Density of states near the Fermi level, degree of spin polarisation near the Fermi level, maximum atomic spin moment and maximum zone-centre phonon frequency without LO shift across a set of crystals of two elements

In the following table, 6 crystals of two elements are compared by their density of states near the Fermi level, degree of spin polarisation near the Fermi level, maximum atomic spin moment and maximum zone-centre phonon frequency without LO shift. These values come from calculations with r2SCAN in the unnamed plane-wave code.

| crystal | structure | DOS within 0.2 eV of the Fermi level (states/eV per atom) | degree of spin polarisation (%) | max. spin moment of an atom (μB) | max. phonon at Γ, no LO shift (cm⁻¹) |
|---|---|---|---|---|---|
| NdTe | rock salt | 1.96 | 85 | 3.5 | 141 |
| MnCo | CsCl type | 0.75 | 84 | 3.0 | 279 |
| CoCu | Amm2 | 0.66 | 53 | 1.9 | 275 |
| Co3As | Pm-3n | 0.89 | 71 | 1.7 | 301 |
| CoH | rock salt | 0.44 | 59 | 1.5 | 678 |
| NiPt3 | Cu3Au type | 1.33 | 48 | 1.0 | 204 |

In most cases, a crystal with a higher density of states near the Fermi level has a lower maximum zone-centre phonon frequency without LO shift. Co3As departs from this tendency: its density of states near the Fermi level is higher than that of CoCu (0.89 states/eV per atom against 0.66 states/eV per atom), yet its maximum zone-centre phonon frequency without LO shift is higher (301 cm⁻¹ against 275 cm⁻¹). The highest maximum zone-centre phonon frequency without LO shift is found for CoH and the lowest for NdTe, with values of 678 cm⁻¹ and 141 cm⁻¹.